# Computed maximum atomic spin moment and gap between filled and empty levels across point defects in crystals that contain oxygen

The table lists the maximum atomic spin moment and gap between filled and empty levels of 18 point defects in crystals that contain oxygen, calculated with PBEsol in CP2K. A prior relaxation with HSE06 provided the crystal structures for these calculations.

```
crystal     crystal structure                      defect  max. spin moment of an atom (μB)  gap between filled and empty levels (eV)
HfNb3O6                   R-3  As-doped, cell of 40 atoms                             0.327                                       0.0
TiO2                 I4_1/amd  Na-doped, cell of 54 atoms                             0.458                                       1.0
SiO2                   P3_221  Mg-doped, cell of 27 atoms                             0.481                                       0.6
LiC2O2                   C2/m   P-doped, cell of 50 atoms                             0.501                                       0.7
Sr2SnO4                  Cmce   P-doped, cell of 28 atoms                             0.579                                       0.3
Nb2O5                    C2/c  Pt-doped, cell of 28 atoms                             0.619                                       0.2
HfO2                   P2_1/c  As-doped, cell of 24 atoms                             0.666                                       0.5
HfSiO4               I4_1/amd  Ir-doped, cell of 48 atoms                             0.685                                       0.5
Bi2SiO5                Cmc2_1  Ge-doped, cell of 32 atoms                             0.713                                       0.9
LaVO4                  P2_1/c  Sn-doped, cell of 24 atoms                             0.714                                       0.6
Sc6TeO12                  R-3  Pb-doped, cell of 38 atoms                             0.738                                       0.1
MgSiO3                   C2/c   B-doped, cell of 40 atoms                             0.742                                       0.4
NbAlO4                   C2/m   P-doped, cell of 48 atoms                             0.748                                       0.7
BaWO4                  I4_1/a   P-doped, cell of 24 atoms                             0.755                                       0.3
V2O5                     C2/c                     3.33% N                             0.870                                       0.6
BaTiO3                    R3m  Si-doped, cell of 35 atoms                             1.460                                       0.7
BaNi2As2O8                R-3  Ir-doped, cell of 52 atoms                             1.603                                       0.5
MgO                 rock salt                    6.25% Nb                             2.911                                       0.0
```

In this table, maximum atomic spin moment and gap between filled and empty levels show no clear relation. The maximum atomic spin moment ranges from 0.327 μB for As-doped HfNb3O6 to 2.911 μB for MgO with 6.25% Nb. The gap between filled and empty levels of Pb-doped Sc6TeO12 is 0.1 eV and that of P-doped NbAlO4 is 0.7 eV, although their maximum atomic spin moment is nearly the same: 0.738 μB against 0.748 μB.